The table below lists the substitution energy and maximum gap near the Fermi level of 10 point defects in crystals that contain oxygen, which we calculate with PBE in SIESTA.

| crystal | crystal structure | defect | substitution energy (eV) | max. gap near the Fermi level (eV) |
|---|---|---|---|---|
| GaInO3 | R32 | Zr-doped, cell of 40 atoms | -4.52 | 1.451 |
| WMoO6 | P4mm | Ta-doped, cell of 32 atoms | -0.75 | 0.403 |
| V2MoO8 | – | Ti-doped, sheet, cell of 33 atoms | 0.58 | 1.429 |
| NiSbO3 | R3 | Cl-doped, cell of 40 atoms | 3.02 | 0.362 |
| Li2Al3AgO6 | C2/m | Si-doped, cell of 36 atoms | 3.33 | 1.890 |
| Li3PO4 | Pmn2_1 | As-doped, cell of 32 atoms | 4.19 | 4.874 |
| ZrHfO4 | Cmmm | Si-doped, cell of 24 atoms | 4.32 | 2.910 |
| RbNaH2O2 | Pm | P-doped, +1% biaxial strain in the (001) plane, cell of 36 atoms | 4.33 | 1.588 |
| ZrO2 | P2_1/c | Cl-doped, cell of 24 atoms | 4.79 | 3.615 |
| SiO2 | P4_2/mnm | Ag-doped, cell of 24 atoms | 10.57 | 3.340 |

In most cases, a crystal with a larger maximum gap near the Fermi level also has a higher substitution energy. The tendency does not hold for Zr-doped GaInO3 and Cl-doped NiSbO3. With 1.451 eV against 0.362 eV, Zr-doped GaInO3 has the larger maximum gap near the Fermi level, yet its substitution energy is lower: -4.52 eV against 3.02 eV. The maximum gap near the Fermi level ranges from 0.362 eV for Cl-doped NiSbO3 to 4.874 eV for As-doped Li3PO4. The defects are neutral, and their energies refer to atoms exchanged with the pure elements.